Here 6 films with (001) faces are listed with surface energy and work function. These values were calculated in SIESTA with PBEsol.

\begin{tabular}{lrrrr}
\hline
crystal & crystal structure & film & surface energy (J/m²) & work function (eV) \\
\hline
CoB(001) & Pnma & 5.8 Å & 3.8 & 4.98 \\
WMo2Si6(001) & C222 & 6.6 Å & 2.4 & 4.22 \\
TiN(001) & rock salt & 18.9 Å & 1.6 & 2.87 \\
W2MoSi6(001) & C222 & 13.2 Å & 2.4 & 4.22 \\
TaC(001) & rock salt & 13.3 Å & 1.8 & 3.58 \\
Ti(001) & fcc & 16.2 Å & 1.9 & 3.40 \\
\hline
\end{tabular}

In most pairs of crystals, the one with the higher surface energy also has the larger work function. The tendency fails for Ti(001) and TaC(001). The surface energy is 1.9 J/m² for Ti(001) and 1.8 J/m² for TaC(001). The work function is 3.40 eV for Ti(001) and 3.58 eV for TaC(001), so that of Ti(001) is smaller. The work function is largest for CoB(001) (4.98 eV). It is smallest for TiN(001) (2.87 eV).